Crystals of four elements compared by mean nearest-neighbour distance and effective electron mass

This table gives calculated values of the mean nearest-neighbour distance and effective electron mass for 15 crystals of four elements, obtained with LDA in VASP 6.6.1.

| crystal | structure | mean nearest-neighbour distance (Å) | electron mass (mₑ) |
|---|---|---|---|
| AlCuC2O6 | R-3 | 1.437 | 1.106 |
| Al2BAsP2 | P3m1 | 2.208 | 0.331 |
| Zr2SiGeO8 | C2/m | 1.861 | 0.452 |
| LaScAl2O6 | Imm2 | 1.942 | 1.587 |
| Mg2ScTaO6 | Fm-3m | 2.115 | 0.269 |
| Al2InAsP2 | P3m1 | 2.388 | 0.335 |
| Ba2SrSn3O9 | P-3m1 | 2.198 | 0.194 |
| BaAuTeF | P4/nmm | 2.717 | 0.346 |
| Th2SiGeO8 | I-4m2 | 1.803 | 0.661 |
| BaCaTi2O6 | Pm | 2.016 | 0.627 |
| YInAg2Te4 | P222_1 | 2.754 | 0.150 |
| Zn6Te3SeS2 | Cm | 2.401 | 0.119 |
| Cs2Zn3TeN2 | P6/mmm | 2.399 | 0.220 |
| RbLiTa2O6 | Pmm2 | 2.019 | 0.460 |
| MgZnAl4O8 | F-43m | 1.907 | 0.381 |

- The mean nearest-neighbour distance ranges from 1.437 Å for AlCuC2O6 to 2.754 Å for YInAg2Te4.
- Sorted by mean nearest-neighbour distance, the crystals fall roughly into the reverse order by effective electron mass. A larger mean nearest-neighbour distance usually comes with a smaller effective electron mass.
- BaAuTeF and Ba2SrSn3O9 run against this tendency. Although the mean nearest-neighbour distance of BaAuTeF is larger, 2.717 Å as against 2.198 Å, its effective electron mass (0.346 mₑ) is larger than that of Ba2SrSn3O9 (0.194 mₑ).
- Although the mean nearest-neighbour distance of LaScAl2O6 (1.942 Å) is close to that of MgZnAl4O8 (1.907 Å), the effective electron mass of LaScAl2O6 is 1.587 mₑ, clearly different from the 0.381 mₑ of MgZnAl4O8.

Such calculations leave open whether all these crystals can be made. Several of them exist only on paper.